The table below gives calculated values of the surface energy, ionisation energy, mean nearest-neighbour distance and band gap for 8 films that contain scandium. All calculations used HSE06 as implemented in the unnamed plane-wave code.

```
crystal,crystal structure,film,surface energy (J/m²),ionisation energy (eV),mean nearest-neighbour distance (Å),band gap (eV)
Sc6TeO12(11-20),R-3,9.2 Å,1.3,6.2,1.96,4.66
Sr2ScBiO6(11-20),R-3,11.6 Å,1.1,6.9,2.11,2.89
ScInS2(11-20),P6_3/mmc,9.2 Å,0.6,4.5,2.61,1.79
CuScO2(11-20),R-3m,9.6 Å,1.1,5.0,1.88,3.60
ScHfTaO6(100),P4_2nm,7.2 Å,1.3,8.7,1.95,5.06
ScInSe2(11-20),R3m,3.8 Å,0.3,5.9,2.71,2.66
ScVO4(101),I4_1/a,4.4 Å,0.4,8.4,1.74,4.90
Sc2TeS2(010),Immm,7.6 Å,0.4,5.8,2.58,2.01
```

ScHfTaO6(100) shows the highest ionisation energy in the set, 8.7 eV, and ScInS2(11-20) the lowest, 4.5 eV. A higher ionisation energy is, for most entries, accompanied by a larger band gap. Exceptions do occur. ScInSe2(11-20) has a higher ionisation energy than CuScO2(11-20) (5.9 eV against 5.0 eV), yet its band gap is smaller (2.66 eV against 3.60 eV). For the 5 entries that contain oxygen, the mean ionisation energy is 7.0 eV, against 5.4 eV for the others.